# Computed volumes per atom of crystals that contain silver

This table holds calculated volumes per atom for 9 crystals that contain silver. The calculations used r2SCAN and were run in VASP 6.6.1. The mean atomic mass in the table is not a result of the calculations. It follows from the formula of each crystal.

```
crystal       structure  volume per atom (Å³)  mean atomic mass (u)
AgAu2Sn         Heusler                  19.3                   155
NbAg7             Im-3m                  17.6                   106
NaAgCl2          P4/mmm                  21.4                    50
In2NiCu2Ag3         R3m                  16.0                    92
Al2Ni2Cu3Ag3         Pm                  13.8                    69
Ag4OF              P2/m                  14.5                    78
ScAg2            I4/mmm                  18.6                    87
AlAg                 Pm                  16.4                    67
CuAg3          P6_3/mmc                  16.0                    97
```

In this table, the volume per atom and the mean atomic mass show no clear relation. At the top of the volume per atom range is NaAgCl2 with 21.4 Å³, and at the bottom is Al2Ni2Cu3Ag3 with 13.8 Å³. The 3 crystals that contain copper have a mean volume per atom of 15.3 Å³, the others a mean of 18.0 Å³.